The formation energies of crystals that contain indium

Here are the formation energies I calculated for 15 crystals that contain indium, using PBEsol as implemented in SIESTA. The mean atomic mass in the table is not a result of the calculations but follows directly from the formula.

| crystal | formation energy (eV/atom) | mean atomic mass (u) |
|---|---|---|
| Li2MgIn (Heusler) | −0.261 | 38 |
| Ga2InCuO4 (P-6m2) | −1.469 | 48 |
| AlIn2N3 (Cm) | −0.561 | 50 |
| InNi2BiO6 (R3) | −1.135 | 54 |
| K2InAs (P6_3/mmc) | −0.278 | 67 |
| InCuSeS (P3m1) | −0.344 | 72 |
| InCu6Sn (P4/mmm) | 0.049 | 77 |
| GaInCu2Se4 (I-4) | −0.369 | 78 |
| TiIn (Imma) | −0.142 | 81 |
| ZnIn2 (fluorite) | 0.072 | 98 |
| In8Sb4AsP3 (P3m1) | −0.088 | 98 |
| Ga2In2Sb3As (R3m) | −0.121 | 101 |
| YGaIn2Te6 (P-6m2) | −0.307 | 115 |
| YInPt2P (P4/nmm) | −0.759 | 125 |
| YInPt2Bi (P4/nmm) | −0.460 | 161 |

No crystal in the table has a formation energy above that of ZnIn2, which is 0.072 eV/atom, or below that of Ga2InCuO4, which is −1.469 eV/atom. In this set of crystals, knowing the formation energy tells you little about the mean atomic mass.